The table below lists the formation energies of 15 crystals of space group C2, calculated with PBEsol in GPAW 26.7.0. The mean atomic mass needs no calculation of this kind, since it follows from the formula of each crystal.

| crystal | mean atomic mass (u) | formation energy (eV/atom) |
|---|---|---|
| Pd3Pt5Mo4 | 139.9 | −0.313 |
| In2Au2Te3S | 129.8 | −0.198 |
| MgCdHg4Se6 | 117.7 | −0.406 |
| In2Ag2Te3S | 107.5 | −0.265 |
| In2Cu2Te3S | 96.4 | −0.287 |
| Cd2Ge2BiAs2P | 95.0 | 0.010 |
| Ag4SiGePb2S8 | 75.2 | −0.252 |
| V2Pb3O8 | 65.5 | −1.884 |
| GePb2O6 | 64.8 | −1.092 |
| Al3Ga4As7 | 63.2 | −0.359 |
| TiMoSi2Ge2 | 57.5 | −0.452 |
| HfSiO4 | 45.1 | −2.921 |
| Si2SnS6 | 40.8 | −0.482 |
| Si2SnCO8 | 26.2 | −1.937 |
| Si3SeO8 | 24.3 | −2.156 |

Of all the crystals here, Cd2Ge2BiAs2P has the highest formation energy (0.010 eV/atom), while HfSiO4 has the lowest (−2.921 eV/atom). On the whole, the formation energy tends to be higher where the mean atomic mass is higher. This does not hold for Pd3Pt5Mo4 and Cd2Ge2BiAs2P. Although Pd3Pt5Mo4 has a higher mean atomic mass, 139.9 u against 95.0 u, its formation energy of −0.313 eV/atom is lower than the 0.010 eV/atom of Cd2Ge2BiAs2P.